For 19 crystals of three elements, the longitudinal speed of sound, transverse speed of sound, elastic constant C33 and elastic constant C11 were calculated with PET-MAD-S 1.6 in UPET 0.3.1. The values are collected in the following table.

```
crystal    structure  longitudinal speed of sound (km/s)  transverse speed of sound (km/s)  C33 (GPa)  C11 (GPa)
Ti3WN4         P-3m1                                 8.1                               4.7        571     471.57
Sc2AlN3        P-3m1                                10.0                               6.2        484     445.01
TiIr2W        P4/mmm                                 4.6                               2.3        422     414.65
NbSi3C4          R3m                                 9.5                               5.5        469     413.64
HfSiC2           R3m                                 5.7                               2.9        335     277.69
Al4PN3          P3m1                                 9.3                               5.1        313     243.78
Mg2AuN           R3m                                 4.5                               2.5        124     178.42
Ga3P2N          P3m1                                 6.2                               3.6        227     177.91
Sc2SnSe4       I-4m2                                 4.4                               2.5        111     126.95
BeInAs      P6_3/mmc                                 3.4                               1.8         30     120.70
TaCu3S4        I-42m                                 4.4                               1.9        100     100.25
BeHgS2          P3m1                                 4.3                               2.3        183      93.01
Zn5Te3Se2        R3m                                 4.0                               2.2        101      91.47
Mg5TeS4        I-4m2                                 5.6                               2.8         65      86.54
TiAg4S4        I-42m                                 3.5                               1.7         46      80.73
CaWS4         I4_1/a                                 4.0                               2.0         56      74.25
MgCd4Se5       I-4m2                                 3.7                               1.8         59      74.20
TiZnI6           R-3                                 2.8                               1.5         59      39.04
K3SI              R3                                 3.1                               1.7         16      20.13
```

The longitudinal speed of sound and the transverse speed of sound tend to rise together: where the longitudinal speed of sound is higher, the transverse speed of sound is mostly higher too. The trend does not hold for TiIr2W and Sc2SnSe4. Although the longitudinal speed of sound of TiIr2W is higher, at 4.6 km/s compared with 4.4 km/s, its transverse speed of sound is lower: 2.3 km/s against 2.5 km/s. Another counterexample is given by TaCu3S4 and Zn5Te3Se2. With 4.4 km/s, the longitudinal speed of sound of TaCu3S4 is higher than the 4.0 km/s of Zn5Te3Se2, whereas the transverse speed of sound of TaCu3S4, 1.9 km/s, is lower than that of Zn5Te3Se2, 2.2 km/s.